For 17 phosphorus-doped crystals, the table gives the maximum atomic spin moment, change in volume per atom and distance to the site's neighbours as calculated with PBEsol in the unnamed plane-wave code.

| crystal | crystal structure | defect | max. spin moment of an atom (μB) | change in volume (%) | mean distance to neighbours (Å) |
|---|---|---|---|---|---|
| CsCuC2 | P4_2/mmc | P-doped, cell of 32 atoms | 0.212 | 0.62 | 1.628 |
| MgBe4Se4S | Imm2 | P-doped, cell of 50 atoms | 0.217 | 0.23 | 2.320 |
| YCuO2 | R-3m | P-doped, cell of 52 atoms | 0.225 | 1.50 | 2.004 |
| LaGaS2O | Pbcm | P-doped, cell of 40 atoms | 0.260 | 3.51 | 2.249 |
| Sr2TiO4 | I4/mmm | P-doped, cell of 35 atoms | 0.278 | 5.64 | 2.335 |
| MgV2O6 | Amm2 | P-doped, cell of 36 atoms | 0.287 | 0.32 | 2.151 |
| PtSn3SeS7 | R3m | P-doped, cell of 48 atoms | 0.304 | 0.01 | 2.586 |
| MgTa2O6 | Pmn2_1 | P-doped, cell of 36 atoms | 0.321 | 1.87 | 2.454 |
| SiGeO4 | C222_1 | P-doped, cell of 24 atoms | 0.355 | 5.80 | 2.247 |
| NbInO4 | P2/c | P-doped, cell of 24 atoms | 0.392 | 6.42 | 2.409 |
| ZnGa2S4 | P-42m | P-doped, cell of 28 atoms | 0.396 | 0.62 | 2.319 |
| MoBi6O12 | R-3 | P-doped, cell of 38 atoms | 0.409 | 3.94 | 2.581 |
| BaZrO3 | cubic perovskite | P-doped, cell of 40 atoms | 0.427 | 2.64 | 2.429 |
| SrZrO3 | Pnma | P-doped, cell of 40 atoms | 0.442 | 3.16 | 2.453 |
| Ca2SnO4 | Pbam | P-doped, cell of 28 atoms | 0.477 | 5.34 | 2.592 |
| TaBiO4 | P-1 | P-doped, cell of 24 atoms | 0.483 | 5.20 | 2.511 |
| CaTa4O11 | P6_322 | P-doped, cell of 32 atoms | 0.487 | 1.59 | 2.512 |

With 2.592 Å, P-doped Ca2SnO4 tops the table in distance to the site's neighbours, and P-doped CsCuC2 comes last with 1.628 Å. Crystals with a larger maximum atomic spin moment tend to have a larger distance to the site's neighbours as well, although the trend is not strict. P-doped BaZrO3 departs from this trend: its maximum atomic spin moment is larger than that of P-doped PtSn3SeS7 (0.427 μB against 0.304 μB), yet its distance to the site's neighbours is smaller (2.429 Å against 2.586 Å). Another exception involves P-doped MgV2O6 and P-doped MgBe4Se4S. The maximum atomic spin moment of P-doped MgV2O6 is larger, at 0.287 μB compared with 0.217 μB, but its distance to the site's neighbours of 2.151 Å is smaller than the 2.320 Å of P-doped MgBe4Se4S.